### Density and mean nearest-neighbour distance in crystals that contain tin

Below are 6 crystals that contain tin. For each, the density and mean nearest-neighbour distance are given. The values come from r2SCAN calculations in the unnamed code.

```
crystal             density (g/cm³)  mean nearest-neighbour distance (Å)
In3Au2Sn (R3m)                 9.88                                2.842
ZnSnO2 (R3m)                   6.02                                2.062
Si8Ge3Sn2C3 (P3m1)             4.02                                2.189
Hg2SnS3 (P-3m1)                7.79                                2.777
BeSnSb2 (I-42d)                5.47                                2.558
MgSiSnO5 (Amm2)                4.69                                1.862
```

As a rule, the density is higher where the mean nearest-neighbour distance is larger. The rule is not strict. Not every pair fits. For Si8Ge3Sn2C3 the mean nearest-neighbour distance is 2.189 Å and the density is 4.02 g/cm³. For ZnSnO2 they are 2.062 Å and 6.02 g/cm³. The density of Si8Ge3Sn2C3 is lower, although its mean nearest-neighbour distance is larger. In3Au2Sn has the highest density in the table, 9.88 g/cm³. Si8Ge3Sn2C3 has the lowest density, 4.02 g/cm³.